## The density of states near the Fermi level and mean nearest-neighbour distance of films that contain nitrogen

This section collects the density of states near the Fermi level and mean nearest-neighbour distance of 7 films that contain nitrogen. Every value was obtained from RPBE calculations carried out in SIESTA.

```
crystal        crystal structure                    film  DOS within 0.2 eV of the Fermi level (states/eV per atom)  mean nearest-neighbour distance (Å)
Ti2N(001)                 rutile                   7.6 Å                                                       0.93                                 2.02
VN(10-10)              NiAs type                   7.1 Å                                                       0.72                                 2.02
MoN(101)                       –  8 Å, Mo at the surface                                                       0.71                                 1.97
TiMoN2(11-20)              P-6m2                   7.0 Å                                                       0.69                                 2.01
TiMo2N3(101)                   –  8 Å, Ti at the surface                                                       0.56                                 1.97
VMo2N3(101)                    –   8 Å, V at the surface                                                       0.42                                 1.94
ZrN(001)               rock salt                  11.5 Å                                                       0.35                                 2.27
```

Of the crystals listed, Ti2N(001) has the highest density of states near the Fermi level (0.93 states/eV per atom), while the lowest density of states near the Fermi level belongs to ZrN(001) (0.35 states/eV per atom). No clear relation between the mean nearest-neighbour distance and the density of states near the Fermi level is apparent in this table.

The mean nearest-neighbour distance is nearly identical for Ti2N(001) and TiMoN2(11-20), at 2.02 Å and 2.01 Å, but their density of states near the Fermi level differs markedly, being 0.93 states/eV per atom and 0.69 states/eV per atom respectively. Taking the 3 crystals that contain titanium as one group, their mean density of states near the Fermi level comes to 0.73 states/eV per atom, against 0.55 states/eV per atom for all other crystals in the table.